Table of mean nearest-neighbour distance, ionisation energy and surface energy for films that contain potassium

We calculated the mean nearest-neighbour distance, ionisation energy and surface energy of 6 films that contain potassium with PBEsol, using SIESTA, and list them in the following table.

| crystal | crystal structure | film | mean nearest-neighbour distance (Å) | ionisation energy (eV) | surface energy (J/m²) |
|---|---|---|---|---|---|
| KIO3(010) | P2_1/m | 9.6 Å | 2.029 | 6.6 | 0.217 |
| KF(001) | rock salt | 16.3 Å | 2.627 | 5.8 | 0.262 |
| K2Na3Cl5(100) | I4/mmm | 4.2 Å | 2.751 | 6.0 | 0.293 |
| KYS2(11-20) | R-3m | 6.1 Å | 2.752 | 3.9 | 0.906 |
| KMgSb(10-10) | P6_3mc | 8.3 Å | 2.965 | 2.4 | 0.400 |
| KCl(110) | CsCl type | 10.6 Å | 3.191 | 5.2 | 0.270 |

The mean nearest-neighbour distance is largest for KCl(110), at 3.191 Å, and smallest for KIO3(010), at 2.029 Å. Across the table, a larger mean nearest-neighbour distance generally occurs with a lower ionisation energy. Compared with KF(001), K2Na3Cl5(100) has a larger mean nearest-neighbour distance (2.751 Å versus 2.627 Å) and yet a higher ionisation energy (6.0 eV versus 5.8 eV). The mean nearest-neighbour distance of K2Na3Cl5(100) (2.751 Å) is close to that of KYS2(11-20) (2.752 Å), yet their ionisation energy values differ clearly (6.0 eV and 3.9 eV).